# The elastic constant C12, Debye temperature and density of crystals of space group Fm-3m

Listed here are 8 crystals of space group Fm-3m with their elastic constant C12, Debye temperature and density, all calculated with PBE using GPAW.

```
crystal	C12 (GPa)	elastic Debye temperature (K)	density (g/cm³)
Fe3Si	184	527	7.31
SrTi2PbO6	110	557	6.52
CaV2O6	93	773	3.76
Sr2TiSnO6	91	576	5.59
Ba2YNbO6	70	483	5.97
Cs2GaAgF6	38	178	5.10
Rb2NaYF6	21	286	3.63
Cs2SnBr6	6	97	4.03
```

The highest density in the table belongs to Fe3Si, at 7.31 g/cm³, and the lowest to Rb2NaYF6, at 3.63 g/cm³. Crystals with a higher density tend to have a higher elastic constant C12 as well. Compare Ba2YNbO6 with CaV2O6: the density is 5.97 g/cm³ for Ba2YNbO6 and 3.76 g/cm³ for CaV2O6, so higher for Ba2YNbO6, whereas the elastic constant C12 of Ba2YNbO6, 70 GPa, is lower than that of CaV2O6, 93 GPa. The calculations do not indicate whether all the crystals can be prepared, and some have so far existed only on paper.